Table of mean nearest-neighbour distance and density for crystals of space group Cmmm

For each of 10 crystals of space group Cmmm the table gives mean nearest-neighbour distance and density from PW91 calculations run in VASP. Densities calculated with PW91 tend to be slightly too low, because the volumes are usually slightly too large.

| crystal | mean nearest-neighbour distance (Å) | density (g/cm³) |
|---|---|---|
| Cr2MoO9 | 1.82 | 3.5 |
| MoTe2O9 | 1.91 | 4.6 |
| SiGeO4 | 1.83 | 5.1 |
| TiAl6W | 2.70 | 5.3 |
| CdAuGe8 | 2.58 | 6.8 |
| TaAl6W | 2.72 | 7.0 |
| TaGe | 2.62 | 10.7 |
| TaNb3W4 | 2.76 | 14.5 |
| NbW5 | 2.76 | 17.0 |
| TaW5 | 2.76 | 18.4 |

In this table, a larger mean nearest-neighbour distance usually comes with a higher density. Not every pair fits. Although the mean nearest-neighbour distance of MoTe2O9 is larger than that of SiGeO4 (1.91 Å, 1.83 Å), its density, 4.6 g/cm³, is lower than the 5.1 g/cm³ of SiGeO4.